# Fermi velocities of crystals of two elements

The table below lists the Fermi velocities of 7 crystals of two elements, calculated with rSCAN in VASP 6.6.1. Before these calculations, the structures had been relaxed with r2SCAN+D3(BJ). The column with the mean atomic mass needs no calculation, since the formula fixes it.

| crystal | mean atomic mass (u) | mean Fermi velocity (×10⁵ m/s) |
|---|---|---|
| Ba2C (R-3m) | 95.56 | 1.593 |
| Ba2P (R-3m) | 101.88 | 3.619 |
| PtSe2 (CdI2 type) | 117.67 | 3.417 |
| HgBr (rock salt) | 140.25 | 6.545 |
| PtTe2 (CdI2 type) | 150.09 | 5.576 |
| HgI (zinc blende) | 163.75 | 3.663 |
| HgI (rock salt) | 163.75 | 6.826 |

In most cases, the crystal with the higher mean atomic mass also has the higher Fermi velocity. An example that does not fit is HgI (zinc blende), whose mean atomic mass (163.75 u) is higher than that of HgBr (140.25 u), although its Fermi velocity (3.663 ×10⁵ m/s) is lower than that of HgBr (6.545 ×10⁵ m/s). The Fermi velocity ranges from 1.593 ×10⁵ m/s for Ba2C to 6.826 ×10⁵ m/s for HgI (rock salt). Averaged over the 3 crystals that contain mercury, the Fermi velocity is 5.678 ×10⁵ m/s. For the rest it is 3.551 ×10⁵ m/s.